### Calculated maximum atomic spin moment, volume per atom and formation energy for crystals that contain tungsten

Here we compare 8 crystals that contain tungsten. We calculate their maximum atomic spin moment, volume per atom and formation energy with PBE+U, using VASP.

```
crystal             max. spin moment of an atom (μB)  volume per atom (Å³)  formation energy (eV/atom)
Eu9PdW4 (P6_3/mmc)                              6.91                  31.9                       0.367
Ca2CrWO6 (P2_1/c)                               2.96                  11.9                      −2.792
CoWPb2O6 (C2/m)                                 2.74                  13.3                      −1.771
TlCoW2O8 (P1)                                   3.17                  18.3                      −1.770
EuLuWC2 (Pnma)                                  6.67                  17.8                      −0.028
Cr2WO6 (P4_2/mnm)                               2.94                  11.0                      −2.314
Mg4V6WO16 (I-43m)                               1.92                  15.4                      −2.469
LaGdW2N6 (Amm2)                                 6.85                  13.3                      −1.197
```

The volume per atom ranges from 11.0 Å³ for Cr2WO6 to 31.9 Å³ for Eu9PdW4. Where the formation energy is higher, the volume per atom tends to be larger too.

CoWPb2O6 and Mg4V6WO16 break the tendency. The formation energy is higher for CoWPb2O6 (−1.771 eV/atom, against −2.469 eV/atom), while the volume per atom is smaller for CoWPb2O6 (13.3 Å³, against 15.4 Å³). Splitting the table, we find a mean volume per atom of 14.0 Å³ among the 5 crystals that contain oxygen and 21.0 Å³ among the remaining ones.